This page collects the calculated density, volume per atom and formation energy of 9 crystals that contain carbon, obtained with PBEsol in SIESTA 5.4.2. Mean atomic masses come from the formulas, not from the calculations.

```
crystal             density (g/cm³)  volume per atom (Å³)  mean atomic mass (u)  formation energy (eV/atom)
Hf3NbC4 (Pm-3m)               11.77                11.928                 84.55                      −0.987
ZnCo6GeC2 (P4/mmm)             8.52                10.050                 51.56                      −0.075
TaGaC2 (P6_3mc)                8.46                13.478                 68.67                       0.311
TaAlCN (P3m1)                  7.78                12.477                 58.49                      −0.613
Zr6CN5 (C2/m)                  7.24                12.031                 52.45                      −2.028
Zr2CN (C2/c)                   7.01                12.352                 52.12                      −1.630
Mg2Co3Ni3C2 (Pmmm)             6.69                10.555                 42.55                      −0.117
VGeSnC (Pmm2)                  5.66                18.639                 63.57                       0.580
Ti2Si3C5 (R3m)                 3.49                11.418                 24.00                      −0.164
```

- The largest volume per atom belongs to VGeSnC at 18.639 Å³, the smallest volume per atom to ZnCo6GeC2 at 10.050 Å³.
- On the whole, the volume per atom is larger where the mean atomic mass is higher.
- Compare Hf3NbC4 and TaAlCN: the mean atomic mass of Hf3NbC4 is higher (84.55 u against 58.49 u), but its volume per atom is smaller (11.928 Å³ against 12.477 Å³).